Here are 8 crystals with the rock-salt structure. The columns show elastic constant C44, formation energy, density and volume per atom. These are calculated values. The method is SCAN, and the program is GPAW.

```
crystal  C44 (GPa)  formation energy (eV/atom)  density (g/cm³)  volume per atom (Å³)
GeTe          29.0                     −0.0374             6.39                  26.0
GeSe          30.8                     −0.1699             5.73                  22.0
GeS           37.0                     −0.2285             4.46                  19.5
LiH           50.1                     −0.4765             0.81                   8.1
LiI           15.8                     −1.4931             4.07                  27.3
LiBr          21.0                     −1.8418             3.50                  20.6
LiCl          27.3                     −2.0998             2.11                  16.7
LiF           64.9                     −3.1490             2.67                   8.1
```

A higher elastic constant C44 mostly goes with a smaller volume per atom. The link is not strict. Not every pair fits. GeTe has the higher elastic constant C44, 29.0 GPa compared with 21.0 GPa for LiBr. Its volume per atom, 26.0 Å³, is larger than the 20.6 Å³ of LiBr. Here the elastic constant C44 drops steadily: LiF 64.9 GPa, LiCl 27.3 GPa, LiBr 21.0 GPa, LiI 15.8 GPa. The only change is one element, going down its group. The top value of the elastic constant C44 belongs to LiF: 64.9 GPa. The bottom value belongs to LiI: 15.8 GPa.